This entry collects 11 sheets that contain tellurium. For each one I list the mean nearest-neighbour distance and work function, calculated in Quantum ESPRESSO at the PBEsol level.

```
crystal   mean nearest-neighbour distance (Å)  work function (eV)
ReTe2                                    2.69                3.81
Pt2WTe6                                  2.70                4.13
CuTe                                     2.59                4.40
WTe2                                     2.72                4.41
TaRhTe4                                  2.69                4.49
Ta3Te2S4                                 2.52                4.72
HfTe2                                    2.86                4.75
HfTeSe                                   2.72                4.80
TiTe2                                    2.74                4.80
ZrTe2                                    2.88                4.98
In2GeTe4                                 2.89                5.18
```

In2GeTe4 has the largest work function in the table (5.18 eV), and ReTe2 has the smallest work function (3.81 eV). As a rough rule, a larger mean nearest-neighbour distance comes with a larger work function in these crystals. Pt2WTe6 and Ta3Te2S4 do not fit the trend: mean nearest-neighbour distance 2.70 Å against 2.52 Å, yet work function 4.13 eV against 4.72 eV, so the work function of Pt2WTe6 is smaller.